Using UPET with PET-OMAD-S, we computed the Debye temperature, maximum zone-centre phonon frequency without LO shift and longitudinal speed of sound for a set of 14 crystals of two elements, listed in the table that follows.

```
crystal,structure,elastic Debye temperature (K),"max. phonon at Γ, no LO shift (cm⁻¹)",longitudinal speed of sound (km/s)
LaPt,Cmcm,91.63,114.72,2.92
PtSn2,fluorite,138.76,142.25,3.23
CaPb3,Cu3Au type,137.47,144.53,2.52
TaAu,P4/mmm,267.25,150.30,4.06
In4Cu,Ccce,110.32,168.77,2.80
Ca3Bi2,P-3m1,163.39,171.42,3.06
PdSb,NiAs type,216.54,197.60,4.00
Zn5Ga3,R-3m,219.29,217.45,3.68
FeTe2,Pa-3,364.78,251.29,4.97
YNi2,cubic Laves,353.54,266.69,4.97
NiRu3,P-6m2,494.74,268.38,6.38
La2O3,R-3c,260.15,470.22,4.13
SrH2,fluorite,353.09,851.75,4.65
CaH2,fluorite,598.49,957.01,7.02
```

- CaH2 stands out with the highest maximum zone-centre phonon frequency without LO shift in the table (957.01 cm⁻¹), and LaPt has the lowest maximum zone-centre phonon frequency without LO shift (114.72 cm⁻¹).
- Sorting the table by maximum zone-centre phonon frequency without LO shift shows that the Debye temperature mostly increases along with it, in the sense that a higher maximum zone-centre phonon frequency without LO shift tends to go with a higher Debye temperature.
- An exception to this trend shows up with PdSb and TaAu. Although PdSb has the higher maximum zone-centre phonon frequency without LO shift of the two (197.60 cm⁻¹ against 150.30 cm⁻¹), its Debye temperature is lower, at 216.54 K against 267.25 K.